Density of states near the Fermi level, mean nearest-neighbour distance and Fermi velocity of crystals that contain carbon

Using Quantum ESPRESSO, I obtained the density of states near the Fermi level, mean nearest-neighbour distance and Fermi velocity of 10 crystals that contain carbon at the AM05 level. These calculated values are listed in the table.

```
crystal,structure,DOS within 0.2 eV of the Fermi level (states/eV per atom),mean nearest-neighbour distance (Å),mean Fermi velocity (×10⁵ m/s)
ZrNbC2,R-3m,0.3,2.257,6.41
ZrNbCN,P4/mmm,0.4,2.244,7.91
ScNbC2,R-3m,0.2,2.235,5.36
ZrMoCN,P4/mmm,0.5,2.202,6.04
NbMoCN,P3m1,0.3,2.186,3.59
NbWC,P3m1,0.4,2.130,6.42
NbVC2,R-3m,0.4,2.123,4.92
ZrVC2,P-6m2,0.3,2.120,4.15
NbVC,P3m1,0.6,2.073,2.38
NbVC2,P-6m2,0.6,2.063,4.50
```

At 2.257 Å, the mean nearest-neighbour distance of ZrNbC2 is the largest in the table. The smallest mean nearest-neighbour distance, 2.063 Å, belongs to NbVC2 (P-6m2). The mean nearest-neighbour distance and the Fermi velocity broadly go together in this table. A larger mean nearest-neighbour distance usually comes with a higher Fermi velocity. This does not hold for ScNbC2 and NbWC. Although ScNbC2 has the larger mean nearest-neighbour distance (2.235 Å against 2.130 Å), its Fermi velocity (5.36 ×10⁵ m/s) is lower than that of NbWC (6.42 ×10⁵ m/s).